The Young's modulus, maximum zone-centre phonon frequency without LO shift, bulk modulus and Debye temperature of 16 crystals that contain gallium are given below. These values come from calculations with MACE-MPA-0 in MACE.

| crystal | structure | Young's modulus (GPa) | max. phonon at Γ, no LO shift (cm⁻¹) | bulk modulus (GPa) | elastic Debye temperature (K) |
|---|---|---|---|---|---|
| Ba4AlGa3Si4H4 | P3m1 | 81 | 1212 | 49 | 325.2 |
| ScGaB2N4 | Amm2 | 168 | 824 | 224 | 599.8 |
| ScGaCu2O4 | C2/m | 131 | 647 | 137 | 445.6 |
| Sc8GaInN10 | P-1 | 317 | 616 | 189 | 747.7 |
| Ga2In3AsN4 | R3m | 108 | 566 | 97 | 337.9 |
| AlGa2As3 | I-4m2 | 88 | 337 | 71 | 315.0 |
| LiGaSe2 | I-42d | 44 | 328 | 31 | 239.2 |
| AlGa3Sb3As | Cm | 68 | 317 | 51 | 251.0 |
| AlGa2InSb4 | P3m1 | 60 | 281 | 47 | 225.1 |
| GaAuAsCl | I2_12_12_1 | 26 | 250 | 23 | 146.8 |
| Mn2GaTlNi4 | R-3m | 104 | 242 | 127 | 282.6 |
| GaCo4Ru3 | P4/mmm | 265 | 211 | 215 | 455.6 |
| Ga3InSb3As | Amm2 | 57 | 206 | 46 | 218.0 |
| GaIn4Sb3As2 | R3m | 51 | 203 | 45 | 199.1 |
| Ga6Bi5Sb | Pmm2 | 50 | 184 | 45 | 174.1 |
| Ba3GaO | Pm-3m | 43 | 116 | 31 | 190.6 |

Next we compare the Debye temperature with the maximum zone-centre phonon frequency without LO shift. Crystals with a higher Debye temperature mostly have a higher maximum zone-centre phonon frequency without LO shift as well. GaCo4Ru3 and LiGaSe2 run against this tendency. Although GaCo4Ru3 has the higher Debye temperature (455.6 K, compared with 239.2 K for LiGaSe2), its maximum zone-centre phonon frequency without LO shift of 211 cm⁻¹ is lower than the 328 cm⁻¹ of LiGaSe2. For Ba4AlGa3Si4H4 the maximum zone-centre phonon frequency without LO shift is 1212 cm⁻¹, the highest value in the table. For Ba3GaO it is 116 cm⁻¹, the lowest value.

These results do not show which crystals can actually be made. Some of the crystals are known only from calculations.